The table brings together 12 films with (11-20) faces and their ionisation energy and minimum direct gap, every figure the result of a calculation with revPBE+D3(BJ), run in VASP. Each structure had first been relaxed with PBE, a separate method from that used for the calculations themselves.

| crystal | crystal structure | film | ionisation energy (eV) | minimum direct gap (eV) |
|---|---|---|---|---|
| GaIn2SbAs2(11-20) | P3m1 | 6.6 Å | 4.720 | 0.74 |
| Ge3Sn(11-20) | R3m | 4.2 Å, H-capped | 4.884 | 1.91 |
| In2SbP(11-20) | R3m | 8.9 Å | 4.764 | 0.91 |
| AlBAs2(11-20) | R3m | 9.3 Å | 4.845 | 0.89 |
| Cd2SeS(11-20) | P3m1 | 4.3 Å | 5.926 | 2.32 |
| AlGaInAs3(11-20) | P3m1 | 8.3 Å | 5.003 | 1.22 |
| CaAl2Ge2(11-20) | P-3m1 | 8.4 Å | 3.761 | 0.59 |
| AlGaCu2O4(11-20) | P-3m1 | 7.4 Å | 4.583 | 0.91 |
| GaAlAs2(11-20) | R3m | 12.2 Å | 5.045 | 1.21 |
| MgCdSeS(11-20) | R3m | 8.4 Å | 6.084 | 2.27 |
| MgZnSeS(11-20) | P3m1 | 10.1 Å | 5.956 | 2.56 |
| AlInAs2(11-20) | R3m | 4.2 Å | 5.302 | 1.88 |

The ionisation energy and the minimum direct gap move together for most of these crystals, a higher ionisation energy generally coming with a larger minimum direct gap. The comparison of GaAlAs2(11-20) with Ge3Sn(11-20) goes against the trend. With 5.045 eV to 4.884 eV, GaAlAs2(11-20) has the higher ionisation energy, but with 1.21 eV to 1.91 eV, its minimum direct gap is the smaller of the two.